## Calculated surface energy, density of states near the Fermi level and band gap of films that contain bromine

Listed below are the calculated surface energy, density of states near the Fermi level and band gap of 6 films that contain bromine. All values come from PBEsol calculations carried out in GPAW 26.7.0.

```
crystal          crystal structure    film  surface energy (J/m²)  DOS within 0.2 eV of the Fermi level (states/eV per atom)  band gap (eV)
Co2PBr(11-20)                P-6m2   9.6 Å                  0.799                                                      0.813            0.0
ZnCoAsBr(11-20)                R3m   5.3 Å                  0.380                                                      0.816            0.0
Cu2SeBr(11-20)                 R3m   3.9 Å                  0.328                                                      0.953            0.0
Cu2AsBr(11-20)                P3m1   8.9 Å                  0.118                                                      0.517            0.0
CsZrBr3(10-10)            P6_3/mmc  13.8 Å                  0.099                                                      0.503            0.0
Rb2SbBr6(111)                Fm-3m   6.1 Å                  0.061                                                      0.325            0.0
```

The surface energy is highest for Co2PBr(11-20), at 0.799 J/m², and lowest for Rb2SbBr6(111), at 0.061 J/m². The table shows a tendency for the density of states near the Fermi level to be higher in crystals whose surface energy is higher. An exception is found in Co2PBr(11-20) and Cu2SeBr(11-20): although the surface energy of Co2PBr(11-20) is higher (0.799 J/m² against 0.328 J/m²), its density of states near the Fermi level is lower than that of Cu2SeBr(11-20) (0.813 states/eV per atom against 0.953 states/eV per atom).